Worked example: Young's modulus, elastic constant C13 and elastic constant C11 of crystals that contain zirconium

All the values in the table below come from calculations, not measurements: PBEsol in the unnamed code was used to work out the Young's modulus, elastic constant C13 and elastic constant C11 of 20 crystals that contain zirconium.

```
crystal	structure	Young's modulus (GPa)	C13 (GPa)	C11 (GPa)
ZrSn3Te8	R-3m	18	24.84	40.1
ZrSn3S8	R-3m	61	18.21	77.6
ZrTaCu2	P-6m2	110	92.67	186.2
Zr2SnC	P6_3/mmc	222	95.42	246.8
ZrO2	P4_2/mnm	247	149.69	253.9
ZrTiCo2Sb2	P-4m2	210	83.33	260.9
Zr4Al2CN	P-3m1	234	90.74	263.3
Zr2TlC	P6_3/mmc	204	64.50	264.9
Ba2ZrPbO6	P4/mmm	206	75.27	276.1
Ba3ZrNb2O9	P-3m1	239	125.60	296.9
Zr3CN	R-3	254	120.63	324.2
ZrTi2WSi4	I-4m2	99	40.82	328.3
ZrNbN	P3m1	255	122.32	378.9
Zr2Mo2SiC3	P6_3mc	360	169.00	406.0
ZrTi2N2O	I4mm	350	109.64	441.1
Zr2HfN3	I4/mmm	410	110.91	484.4
ZrMo2CN2	P3m1	307	241.72	493.2
ZrTaNb2N4	P4mm	352	190.18	500.9
ZrTi2TaN4	P4mm	424	128.86	511.3
ZrTaNb2N4	P-6m2	497	167.41	600.5
```

Of the crystals in the table, ZrTaNb2N4 (P-6m2) has the highest elastic constant C11, at 600.5 GPa, and ZrSn3Te8 has the lowest, at 40.1 GPa. Broadly speaking, where the Young's modulus is higher, the elastic constant C11 is higher as well.

Not every pair follows this. The elastic constant C11 of ZrO2 (253.9 GPa) is lower than that of ZrTi2WSi4 (328.3 GPa), even though ZrO2 has a higher Young's modulus, 247 GPa against 99 GPa. Averaged over the 3 crystals that contain tin, the elastic constant C11 is 121.5 GPa, compared with 368.9 GPa for the remaining crystals. A calculation like this says nothing about whether all of these crystals can be made. Some exist only on paper.